In this table you will find 16 crystals that contain nitrogen. I computed their volume per atom and minimum direct gap with PBEsol, running VASP. Unlike the other values, the mean atomic mass follows from the chemical formula and not from the calculations.

| crystal | structure | volume per atom (Å³) | minimum direct gap (eV) | mean atomic mass (u) |
|---|---|---|---|---|
| Sc3Al2N5 | I4/mmm | 10.210 | 0.2 | 25.89 |
| Ga2AsN | Cm | 16.331 | 0.4 | 57.09 |
| AlB3P2N2 | Cm | 10.012 | 0.7 | 18.67 |
| ZrGe5N8 | R-3m | 10.652 | 0.8 | 40.46 |
| YSc2AlInN5 | Imm2 | 11.599 | 0.8 | 39.07 |
| HfGe2N4 | R3m | 11.164 | 1.1 | 54.25 |
| Ga3SbN2 | Cmc2_1 | 15.501 | 1.1 | 59.82 |
| TaGaN2O | C2/m | 11.988 | 1.2 | 58.94 |
| ScInN2 | P2/m | 11.901 | 1.4 | 46.95 |
| Al2GaInN4 | P-6m2 | 11.582 | 1.7 | 36.82 |
| Sc2AlIn3N6 | Pm | 11.451 | 1.8 | 45.45 |
| GaInB2N4 | Amm2 | 9.197 | 1.8 | 32.77 |
| Li4IN | R-3m | 15.249 | 1.9 | 28.11 |
| Sc5BN6 | R32 | 12.230 | 2.0 | 26.64 |
| Li3AgH8N4 | I-4 | 8.244 | 2.1 | 12.05 |
| NaLi2AgH8N4 | C2 | 9.598 | 2.8 | 13.05 |

Where the mean atomic mass is higher, the volume per atom is mostly larger as well. I would point to HfGe2N4 and Li4IN as a case that goes against this. Although HfGe2N4 has the higher mean atomic mass (54.25 u, compared with 28.11 u), its volume per atom (11.164 Å³) is smaller than that of Li4IN (15.249 Å³). ZrGe5N8 and Sc5BN6 break the tendency too. I get a higher mean atomic mass for ZrGe5N8 (40.46 u, compared with 26.64 u for Sc5BN6), but the volume per atom of ZrGe5N8 is smaller, at 10.652 Å³ compared with 12.230 Å³. Keep in mind that some of these crystals exist only on paper, and calculations like these do not show which of them can be made.